The table lists the elastic constant C33 and Debye temperature of 7 crystals of space group P6_3/mmc, calculated with PET-OMat-S in UPET 0.3.1. Values of the mean atomic mass were taken from the formula of each crystal rather than from the calculations.

| crystal | C33 (GPa) | elastic Debye temperature (K) | mean atomic mass (u) |
|---|---|---|---|
| Li9Si4 | 126 | 593.15 | 13.45 |
| Mg3Sn | 66 | 237.65 | 47.91 |
| Zr2TaC | 255 | 317.07 | 93.85 |
| CrCoSi | 301 | 480.45 | 46.34 |
| TaMoN2 | 804 | 672.57 | 76.23 |
| Nb2AlN | 302 | 476.06 | 56.70 |
| WMo2N3 | 752 | 668.30 | 69.63 |

The elastic constant C33 tended to rise with the Debye temperature. The comparison of Li9Si4 with Nb2AlN ran counter to this: a Debye temperature of 593.15 K against 476.06 K came with an elastic constant C33 of 126 GPa against 302 GPa, so the elastic constant C33 of Li9Si4 was lower.

Of the crystals listed, TaMoN2 had the highest elastic constant C33 (804 GPa) and Mg3Sn the lowest (66 GPa). For the 3 crystals that contain nitrogen, the mean elastic constant C33 came to 619 GPa. For the remaining crystals it came to 187 GPa.